### Crystals of three elements compared by mean nearest-neighbour distance and maximum atomic spin moment

Below are the mean nearest-neighbour distance and maximum atomic spin moment of 11 crystals of three elements. They come from PBE calculations in VASP 6.6.1. The mean atomic mass is not a calculated result. It follows from the formula.

```
crystal,mean nearest-neighbour distance (Å),mean atomic mass (u),max. spin moment of an atom (μB)
Ta2NiO6 (P4_2/mnm),2.002,57,1.6
CoRh2O4 (spinel),2.009,47,2.4
GdScF6 (P-3m1),2.191,40,6.8
Mn2NCl (R-3m),2.208,40,2.7
Fe3Ru3S8 (R-3m),2.229,52,2.0
Co6WMo (P-6m2),2.496,79,0.4
MnNi4Cu3 (I4/mmm),2.522,60,3.3
BaAl9Fe2 (P6/mmm),2.537,41,0.0
Fe2Co2Au3 (I4mm),2.616,117,2.8
GdGaGe (P-6m2),2.708,100,6.8
Lu2Al3Fe (R-3m),2.805,81,2.0
```

The largest mean nearest-neighbour distance in the table belongs to Lu2Al3Fe (2.805 Å). The smallest mean nearest-neighbour distance belongs to Ta2NiO6 (2.002 Å). In most cases, a larger mean nearest-neighbour distance goes with a higher mean atomic mass. Compare Mn2NCl with Ta2NiO6. The mean nearest-neighbour distance of Mn2NCl is larger, at 2.208 Å against 2.002 Å. But its mean atomic mass is lower, at 40 u against 57 u. Another exception involves BaAl9Fe2 and Fe3Ru3S8. BaAl9Fe2 has the larger mean nearest-neighbour distance, with 2.537 Å compared with 2.229 Å for Fe3Ru3S8. Even so, its mean atomic mass of 41 u is lower than the 52 u of Fe3Ru3S8.